### Crystals of two elements: calculated net spin moment per atom, degree of spin polarisation near the Fermi level and density of states near the Fermi level

The table below lists the net spin moment per atom, degree of spin polarisation near the Fermi level and density of states near the Fermi level of 9 crystals of two elements, as calculated with PBE+rVV10L in VASP. These calculations start from structures relaxed in a preceding step with PBEsol.

| crystal | structure | net moment per atom (μB) | degree of spin polarisation (%) | DOS within 0.2 eV of the Fermi level (states/eV per atom) |
|---|---|---|---|---|
| VO2 | rutile | 0.33 | 91 | 0.49 |
| CoPd | WC type | 1.12 | 74 | 1.02 |
| FeCo | Cmmm | 2.15 | 62 | 0.86 |
| CoRh | R-3m | 1.12 | 23 | 1.50 |
| V3Te4 | C2/m | 0.30 | 13 | 0.72 |
| V3Se4 | C2/m | 0.28 | 13 | 0.50 |
| FeTe | NiAs type | 0.75 | 9 | 0.82 |
| Co2Rh | P-3m1 | 1.15 | 8 | 1.05 |
| V3S4 | C2/m | 0.27 | 7 | 0.47 |

Looking at the net spin moment per atom column, FeCo stands at the top with 2.15 μB, whereas V3S4, at 0.27 μB, has the smallest net spin moment per atom of the table. In general, a larger net spin moment per atom goes along with a higher density of states near the Fermi level in these crystals, with some exceptions. One exception is FeCo compared with CoRh. Although the net spin moment per atom of FeCo is larger, at 2.15 μB against 1.12 μB, its density of states near the Fermi level of 0.86 states/eV per atom is lower than the 1.50 states/eV per atom of CoRh. The 4 crystals that contain cobalt have a mean net spin moment per atom of 1.39 μB, while the remaining crystals average 0.39 μB. The net spin moment per atom grows steadily through the series V3S4 0.27 μB, V3Se4 0.28 μB, V3Te4 0.30 μB, where one element is replaced by the next one down its group.